Crystals of space group I4/mmm: degree of spin polarisation near the Fermi level and density of states near the Fermi level

Calculations with PBEsol in CP2K supplied the degree of spin polarisation near the Fermi level and density of states near the Fermi level for the 11 crystals of space group I4/mmm listed here.

```
crystal	degree of spin polarisation (%)	DOS within 0.2 eV of the Fermi level (states/eV per atom)
In2NiCl4	16.8	0.2
Sr2Fe2Se2OF2	65.4	0.3
Sr2CrO4	98.9	0.4
Fe2Ni	31.6	0.8
Mn3Ga	51.8	0.8
ScMn5Sn2C2	26.4	0.8
Fe2Pd	59.9	0.8
BaCo2As2	28.9	0.8
Mn3Al	51.4	0.9
CoPt2	50.6	0.9
Co	77.8	1.3
```

The degree of spin polarisation near the Fermi level does not appear to follow the density of states near the Fermi level in any recognisable way here. Of all the entries, Sr2CrO4 shows the highest degree of spin polarisation near the Fermi level and In2NiCl4 the lowest: 98.9 % against 16.8 %.